Calculated bulk modulus, elastic constant C33, mean nearest-neighbour distance and transverse speed of sound of crystals of three elements

For 7 crystals of three elements, the bulk modulus, elastic constant C33, mean nearest-neighbour distance and transverse speed of sound were calculated with PET-MAD-S 1.6. The calculations were run in UPET 0.3.1, and the results are collected in the table.

| crystal | bulk modulus (GPa) | C33 (GPa) | mean nearest-neighbour distance (Å) | transverse speed of sound (km/s) |
|---|---|---|---|---|
| TaWC (P3m1) | 291.6 | 493.2 | 2.14 | 2.85 |
| Nb5CN4 (R-3m) | 272.0 | 343.1 | 2.20 | 3.33 |
| TiWN (P4/nmm) | 217.5 | 237.6 | 2.18 | 2.98 |
| Ge2SnN4 (R3m) | 211.6 | 457.9 | 1.98 | 4.33 |
| Ga2InN3 (P3m1) | 167.0 | 356.1 | 1.97 | 3.56 |
| ScIn5N6 (P31m) | 135.5 | 201.7 | 2.14 | 2.89 |
| Al2InAs3 (P3m1) | 63.6 | 126.2 | 2.48 | 2.77 |

The highest elastic constant C33 in the table is found for TaWC (493.2 GPa), the lowest for Al2InAs3 (126.2 GPa). In general, the bulk modulus is higher where the elastic constant C33 is higher. This does not hold for every pair. Ge2SnN4 has a higher elastic constant C33 than Nb5CN4 (457.9 GPa against 343.1 GPa), but a lower bulk modulus (211.6 GPa against 272.0 GPa). A further exception is seen for Ga2InN3 and TiWN, where Ga2InN3 has the higher elastic constant C33 (356.1 GPa vs. 237.6 GPa) while its bulk modulus, 167.0 GPa, is lower than that of TiWN, 217.5 GPa. Averaged over the 3 crystals that contain indium, the elastic constant C33 is 228.0 GPa. For the remaining crystals, the average is 382.9 GPa.